A survey of crystals that contain lanthanum: computed mean nearest-neighbour distance and density

Calculations with VASP 6.6.1 at the PBEsol level supply the mean nearest-neighbour distance and density of the 20 crystals that contain lanthanum assembled in the table.

| crystal | structure | mean nearest-neighbour distance (Å) | density (g/cm³) |
|---|---|---|---|
| La2YScO6 | Amm2 | 2.1946 | 5.724 |
| NaLiLa2Ti4O12 | I4/mmm | 2.0728 | 4.987 |
| LaMgTl | P-62m | 3.1034 | 7.361 |
| La2ZrPbO6 | P4/mmm | 2.2578 | 7.320 |
| LaAlFe2O6 | R3 | 1.9653 | 5.754 |
| Ba2LaAg3O7 | Pmmm | 2.2060 | 6.984 |
| LaScTa2O8 | I-4 | 1.9625 | 7.624 |
| LaAlGa2O6 | R3 | 1.9744 | 6.175 |
| LaY2Al3O9 | Cm | 1.9027 | 4.996 |
| LaYIn2O6 | P4/mmm | 2.2149 | 6.660 |
| LaIr3B2 | P6/mmm | 2.3671 | 14.924 |
| La2BiSb | P4/mmm | 3.2511 | 7.351 |
| CaLa2S4 | I-42d | 2.8680 | 4.721 |
| Rb3La2P3 | R-3m | 3.0567 | 2.995 |
| La8Te3SO8 | P4/mmm | 2.5820 | 6.549 |
| LaRu3Si2 | P6/mmm | 2.5537 | 8.446 |
| La2AlGaNi8 | P-6m2 | 2.4977 | 8.085 |
| LaN3O9 | C222_1 | 1.3934 | 2.549 |
| LaPdSb2 | P4/nmm | 2.9596 | 8.171 |
| LiLa3 | Cu3Au type | 3.5329 | 5.641 |

Across the table, the density and the mean nearest-neighbour distance appear largely unrelated.